Mean nearest-neighbour distance, transverse speed of sound, Poisson's ratio and Young's modulus for crystals of space group P3m1

For 15 crystals of space group P3m1, the table lists mean nearest-neighbour distance, transverse speed of sound, Poisson's ratio and Young's modulus as calculated at the LDA level in CP2K 2026.2.

```
crystal	mean nearest-neighbour distance (Å)	transverse speed of sound (km/s)	Poisson's ratio	Young's modulus (GPa)
SiGe	2.3581	3.91	0.21	147.92
Ge2SnTe2Se	2.8297	2.13	0.24	71.54
GaAlN2	1.8931	4.94	0.25	296.77
GaAlAs2	2.4332	3.06	0.26	108.39
Al2GaSb2P	2.4882	2.92	0.26	93.38
Al2GaSbAs2	2.4678	2.90	0.26	95.38
Si3C	2.0024	4.73	0.27	160.10
GeSn2C	2.2846	2.56	0.28	107.57
ZnSiN2	1.7659	4.52	0.28	258.14
AlInP2	2.3946	3.22	0.29	101.20
AlIn2Sb2As	2.6152	2.21	0.29	67.50
Zn2CdSe3	2.4483	2.09	0.33	65.48
HgZnTe2	2.6656	1.62	0.33	49.65
In3AsPN	2.3617	2.23	0.33	76.39
Cd2HgSeS2	2.5321	1.64	0.38	45.42
```

I see a general tendency for transverse speed of sound and Young's modulus to increase together. The tendency does not hold for Al2GaSb2P and GeSn2C. Although Al2GaSb2P has the higher transverse speed of sound, 2.92 km/s compared with 2.56 km/s, its Young's modulus of 93.38 GPa is lower than the 107.57 GPa of GeSn2C. I find a mean Young's modulus of 210.43 GPa for the 3 crystals that contain nitrogen and of 92.79 GPa for the remainder.